Films with (10-10) faces and their work function and mean nearest-neighbour distance

In this section I turn to 9 films with (10-10) faces. Their work function and mean nearest-neighbour distance, as listed below, come from calculations with PBEsol that I carried out in VASP.

```
crystal          crystal structure                     film  work function (eV)  mean nearest-neighbour distance (Å)
Hf3Ti(10-10)                     –  11 Å, Ti at the surface               4.189                                 2.99
Pd(10-10)                        –   9 Å, Pd at the surface               5.303                                 2.66
Mg2PtSi(10-10)            P6_3/mmc                   11.1 Å               3.787                                 2.56
CoAg(10-10)              NiAs type                    9.2 Å               4.781                                 2.49
Pd6Si2Ge(10-10)              P-62m                   11.3 Å               4.823                                 2.41
AlNi(10-10)                   R-3m                    4.7 Å               4.407                                 2.38
Ni3SbAs2(10-10)                  –   9 Å, Sb at the surface               4.499                                 2.38
Re2N(10-10)               P6_3/mmc                    4.9 Å               4.985                                 2.08
Zn3SeO2(10-10)                   –   8 Å, Se at the surface               4.122                                 2.02
```

I have looked for a pattern linking mean nearest-neighbour distance and work function in these data and found none that is clear. Of the crystals in the table, Hf3Ti(10-10) has the largest mean nearest-neighbour distance, 2.99 Å, and Zn3SeO2(10-10) the smallest, 2.02 Å.